### The linear thermal expansion coefficient at 300 K, lattice parameter a and formation energy of crystals of space group R-3m that contain boron

Here we turn to 10 crystals of space group R-3m that contain boron, whose linear thermal expansion coefficient at 300 K, lattice parameter a and formation energy were calculated with PBEsol. All calculations were made in Quantum ESPRESSO, and the table below sets out the results.

| crystal | linear thermal expansion at 300 K (×10⁻⁶/K) | a (Å) | formation energy (eV/atom) |
|---|---|---|---|
| Zr2TiB6 | 4.74 | 5.39 | -1.0601 |
| Ti2NbB6 | 4.77 | 5.28 | -1.0319 |
| Ti2TaB6 | 4.76 | 5.27 | -1.0268 |
| Ti2VB6 | 4.90 | 5.20 | -1.0136 |
| ZrV2B6 | 5.77 | 5.27 | -0.7950 |
| Ta2NbB6 | 5.86 | 5.35 | -0.7387 |
| Ta2VB6 | 6.07 | 5.29 | -0.7262 |
| Zr2AlB6 | 6.21 | 5.35 | -0.6880 |
| Y2MgB6 | 6.99 | 5.53 | -0.4315 |
| TiAl2B6 | 8.23 | 5.17 | -0.3509 |

The largest linear thermal expansion coefficient at 300 K in the table belongs to TiAl2B6 (8.23 ×10⁻⁶/K), the smallest to Zr2TiB6 (4.74 ×10⁻⁶/K). On the whole, the formation energy is higher where the linear thermal expansion coefficient at 300 K is larger. This is a tendency, not a strict law. Compare Ti2NbB6 with Ti2TaB6. The linear thermal expansion coefficient at 300 K is 4.77 ×10⁻⁶/K for Ti2NbB6 and 4.76 ×10⁻⁶/K for Ti2TaB6, so that of Ti2NbB6 is larger. Even so, the formation energy of Ti2NbB6, -1.0319 eV/atom, is lower than that of Ti2TaB6, -1.0268 eV/atom. Along the series Ti2VB6 4.90 ×10⁻⁶/K, Ti2NbB6 4.77 ×10⁻⁶/K, Ti2TaB6 4.76 ×10⁻⁶/K, in which a single element moves down its group, the linear thermal expansion coefficient at 300 K goes down with every step.